The elastic constant C11 and formation energy shown here for 11 crystals of space group P-6m2 come from PBE+D3(BJ) calculations run in the unnamed plane-wave code.

```
crystal,C11 (GPa),formation energy (eV/atom)
Al2TeSe,80,-0.440
HfMoS4,170,-1.167
WSeS,228,-0.749
In2SeS,67,-0.533
GaInTeSe,68,-0.393
TaMoTe2Se2,48,-0.431
TaTeS,48,-0.710
NbTeSe,86,-0.625
YNbSe4,55,-0.904
Al4B4AsP3N4,434,-0.375
TiMoS4,187,-1.135
```

Of all entries, Al4B4AsP3N4 has the highest formation energy, at −0.375 eV/atom, and HfMoS4 the lowest, at −1.167 eV/atom. For this set of crystals, elastic constant C11 and formation energy vary without any clear connection. A mean formation energy of −0.859 eV/atom is found for the 5 crystals that contain sulfur, against −0.528 eV/atom for the others.